Density of states near the Fermi level and work function of films with (010) faces

We calculate the density of states near the Fermi level and work function of 7 films with (010) faces with PBEsol, using CP2K, and collect the results in the table below. All structures come from a prior relaxation with r2SCAN.

```
crystal         crystal structure    film  DOS within 0.2 eV of the Fermi level (states/eV per atom)  work function (eV)
WMo2(010)                    Fmmm   8.9 Å                                                       0.92               4.986
NiPt3Si4(010)              P2_1/m   7.1 Å                                                       0.35               4.872
CoPtSi2(010)               Pmc2_1  17.7 Å                                                       0.30               4.809
Ta2WMoSi8(010)               Cmm2   4.0 Å                                                       0.93               4.620
NiPdGe2(010)               Pmc2_1   6.0 Å                                                       0.58               4.253
Hf2NbVN4(010)                  Cm   6.2 Å                                                       0.42               3.524
Zr2HfN3(010)                 Immm   4.5 Å                                                       0.38               2.607
```

In this table, density of states near the Fermi level and work function show no clear relation. At the top of the range for density of states near the Fermi level stands Ta2WMoSi8(010) with 0.93 states/eV per atom. At the bottom stands CoPtSi2(010) with 0.30 states/eV per atom.